# Calculated band gaps of crystals of space group P4/mmm

Consider the following 7 crystals of space group P4/mmm. Their band gaps were calculated using PySCF at the PBE0 level, and the results are given in the table. All geometries were taken from earlier relaxations with r2SCAN. The mean atomic mass is not a result of the calculations. It follows directly from the chemical formula.

| crystal | band gap (eV) | mean atomic mass (u) |
|---|---|---|
| Li6SbAs | 2.036 | 29.79 |
| RbN3 | 5.758 | 31.87 |
| ScInN2 | 1.998 | 46.95 |
| CsSnBrCl2 | 1.844 | 80.48 |
| SnPb3S4 | 0.291 | 108.57 |
| CsSnI2Br | 1.335 | 117.06 |
| SnPb3Te4 | 1.286 | 156.34 |

Looking down the band gap column, the values run from 0.291 eV for SnPb3S4 up to 5.758 eV for RbN3. As a general tendency, where the band gap is larger, the mean atomic mass is lower.

This does not hold for every pair. Although the band gap of RbN3 (5.758 eV) is larger than that of Li6SbAs (2.036 eV), the mean atomic mass of RbN3 is higher: 31.87 u against 29.79 u. If we group together the 4 crystals that contain tin, their band gaps average 1.189 eV. The other crystals average 3.264 eV.